## Distance to the site's neighbours, change in volume per atom and gap between filled and empty levels of copper-doped crystals

The table lists the distance to the site's neighbours, change in volume per atom and gap between filled and empty levels of 8 copper-doped crystals. All values were calculated with PBE in the unnamed code.

```
crystal,crystal structure,defect,mean distance to neighbours (Å),change in volume (%),gap between filled and empty levels (eV)
Li2ZrTeO6,R3,"Cu-doped, cell of 40 atoms",1.98,0.9,0.86
Mg4ZnO5,R-3m,"Cu-doped, cell of 40 atoms",2.17,0.0,0.39
MgBe3O4,I-42m,"Cu-doped, cell of 64 atoms",1.94,-0.1,0.22
Cs2MnTe2,C2/c,"Cu-doped, cell of 30 atoms",2.70,-0.6,0.00
PbSbClO2,Cmcm,"Cu-doped, cell of 30 atoms",1.98,-0.9,0.87
ZnCdSeS,P3m1,"Cu-doped, cell of 36 atoms",2.41,-1.1,0.00
MgCdS2,P3m1,"Cu-doped, cell of 36 atoms",2.34,-1.9,0.00
ZnCd2HgSe4,Cm,"Cu-doped, cell of 32 atoms",2.46,-2.4,0.00
```

Crystals that contain oxygen (4 of them) average 0.58 eV in gap between filled and empty levels, against 0.00 eV for the remainder. As a rule, a larger distance to the site's neighbours comes with a smaller gap between filled and empty levels here, with some exceptions. Cu-doped Li2ZrTeO6 and Cu-doped MgBe3O4 are an exception. Cu-doped Li2ZrTeO6 has a larger distance to the site's neighbours than Cu-doped MgBe3O4 (1.98 Å and 1.94 Å), but a larger gap between filled and empty levels (0.86 eV and 0.22 eV).